The table lists the shear modulus, elastic constant C44, elastic constant C11 and mean nearest-neighbour distance of 11 crystals that contain gallium. All values were calculated with PBE in the unnamed plane-wave code.

```
crystal    structure  shear modulus (GPa)  C44 (GPa)  C11 (GPa)  mean nearest-neighbour distance (Å)
GaInS3      P6_3/mmc                26.09         35     101.67                               2.4818
Y2AlGaN4        P3m1                39.58         32     182.29                               2.0178
Li2GaPt        F-43m                32.49         61      99.10                               2.6286
Ga4P3N           R3m                44.17         46     139.65                               2.2275
Al3GaSe6          R3                32.37         26     123.94                               2.5482
LuGa3     Cu3Au type                37.53         38     117.20                               2.9801
Sr3GaN3       P6_3/m                37.49         37     106.67                               2.1960
Ga2In3N5         R3m                62.48         54     229.36                               2.0480
GaInBAs3        P3m1                35.35         35     102.68                               2.3247
GaBP2            R3m                77.65         72     198.59                               2.0843
AlGa3P4        P-4m2                50.12         63     154.17                               2.3832
```

The mean nearest-neighbour distance and the elastic constant C11 mostly move in opposite ways. A crystal with a larger mean nearest-neighbour distance usually has a lower elastic constant C11. The trend has exceptions. One is Al3GaSe6. Its mean nearest-neighbour distance is 2.5482 Å, above the 2.3247 Å of GaInBAs3. But its elastic constant C11, 123.94 GPa, is higher than the 102.68 GPa of GaInBAs3. Another exception is LuGa3 compared with GaInS3. Its mean nearest-neighbour distance is larger: 2.9801 Å, while GaInS3 has 2.4818 Å. Still, its elastic constant C11 of 117.20 GPa is higher than the 101.67 GPa of GaInS3. LuGa3 has the largest mean nearest-neighbour distance in the table, 2.9801 Å. The smallest mean nearest-neighbour distance belongs to Y2AlGaN4, with 2.0178 Å.